Listed here are the electron affinity, band gap and ionisation energy of 12 films with (11-20) faces. Each value was computed with PBEsol in Quantum ESPRESSO.

```
crystal,crystal structure,film,electron affinity (eV),band gap (eV),ionisation energy (eV)
BaCaF4(11-20),R-3m,6.2 Å,0.9,5.36,6.3
Pb2SeS(11-20),R-3m,8.5 Å,3.5,1.14,4.7
ZnCd3Se4(11-20),P3m1,4.2 Å,3.7,2.25,5.9
GaAlAs2(11-20),R3m,4.0 Å,3.8,1.66,5.4
ZnCdNCl(11-20),R3m,6.9 Å,4.0,1.15,5.1
InCuTeS(11-20),R3m,4.2 Å,4.0,1.10,5.1
Zn2Cd2Te3S(11-20),–,"9 Å, S at the surface",4.0,1.39,5.4
In4CdP4Se(11-20),R3m,8.4 Å,4.1,1.19,5.3
AlGa2SbAs2(11-20),P3m1,8.3 Å,4.1,0.79,4.9
InTlS2(11-20),R-3m,3.8 Å,4.2,1.67,5.8
Al2Ga2InP5(11-20),R3m,7.8 Å,4.3,1.25,5.5
B5SbAs4(11-20),R3m,6.9 Å,4.8,0.32,5.1
```

In general, the higher the ionisation energy, the larger the band gap. An exception is B5SbAs4(11-20). It has a higher ionisation energy than Pb2SeS(11-20) (5.1 eV and 4.7 eV), yet a smaller band gap (0.32 eV and 1.14 eV).